## Calculated density of states near the Fermi level and defect formation energy for point defects in crystals that contain gallium

We calculate the density of states near the Fermi level and defect formation energy of 8 point defects in crystals that contain gallium with PBEsol, running VASP 6.6.1, and collect the results in this table.

\begin{tabular}{lrrrr}
\hline
crystal & crystal structure & defect & DOS within 0.4 eV of the Fermi level (states/eV per atom) & defect formation energy (eV) \\
\hline
Ga2CO & P3m1 & Li interstitial, cell of 37 atoms & 0.09 & -0.662 \\
Li3GaIn & R3m & In-on-Ga antisite, cell of 35 atoms & 0.19 & -0.003 \\
Ga3SbAsP & P3m1 & As vacancy, cell of 23 atoms & 0.22 & 2.437 \\
Hf4AlGaN2 & P-6m2 & Ga-on-Al antisite, cell of 32 atoms & 0.32 & -0.190 \\
Ga3Pt5 & Cmmm & Pt vacancy (next to 6 Ga and 6 Pt), cell of 31 atoms & 0.32 & 0.380 \\
Ta4GaSe8 & F-43m & Se vacancy (3-fold site), cell of 25 atoms & 0.36 & 3.410 \\
GaIn2Te2Se & P3m1 & Te-on-Ga antisite, cell of 24 atoms & 0.44 & 0.846 \\
GaRu3 & P6\_3/mmc & Ga vacancy, cell of 23 atoms & 1.28 & 2.619 \\
\hline
\end{tabular}

Crystals with a higher defect formation energy mostly have a higher density of states near the Fermi level as well. Compare the As vacancy in Ga3SbAsP with the Ga-on-Al antisite in Hf4AlGaN2: the As vacancy in Ga3SbAsP has a higher defect formation energy (2.437 eV against -0.190 eV), and still its density of states near the Fermi level is lower (0.22 states/eV per atom against 0.32 states/eV per atom). Neutral defects only: the energies count atoms as exchanged with the pure elements.